Calculated formation energy, effective hole mass and effective electron mass for crystals of four elements

The following table gives the formation energy, effective hole mass and effective electron mass for 11 crystals of four elements. The values are results of PBE+D3(BJ) calculations run in CP2K.

| crystal | structure | formation energy (eV/atom) | hole mass (mₑ) | electron mass (mₑ) |
|---|---|---|---|---|
| Zn4Te2SeS | Pm | -0.529 | 0.215 | 0.10 |
| Zn4CdTe2S3 | R3m | -0.658 | 0.226 | 0.11 |
| Sb6Te6Se2S | Cm | -0.158 | 0.180 | 0.16 |
| GaBSbAs | R3m | 0.087 | 0.144 | 0.30 |
| AlAgBr2Cl2 | Cm | -1.126 | 1.542 | 0.34 |
| NaLaSO | P4/nmm | -2.395 | 0.730 | 0.40 |
| Cs5KTe2H2 | I4/mmm | -0.717 | 0.592 | 0.41 |
| SrLi4Se2F2 | P4/mmm | -1.893 | 0.370 | 0.52 |
| CsAsH2O4 | P2_1 | -1.323 | 5.873 | 0.59 |
| AuBiH4O4 | P2/m | -0.815 | 0.641 | 0.91 |
| SrCa3Zn2N4 | Amm2 | -0.745 | 0.767 | 1.28 |

In general, the effective hole mass is smaller where the formation energy is higher. The trend does not hold for all pairs. The formation energy of SrCa3Zn2N4 is higher than that of SrLi4Se2F2 (-0.745 eV/atom against -1.893 eV/atom), but its effective hole mass is larger (0.767 mₑ against 0.370 mₑ). For the rest of the table the mean formation energy is -0.717 eV/atom, whereas for the 3 crystals that contain oxygen it is -1.511 eV/atom. The formation energy ranges from -2.395 eV/atom for NaLaSO to 0.087 eV/atom for GaBSbAs.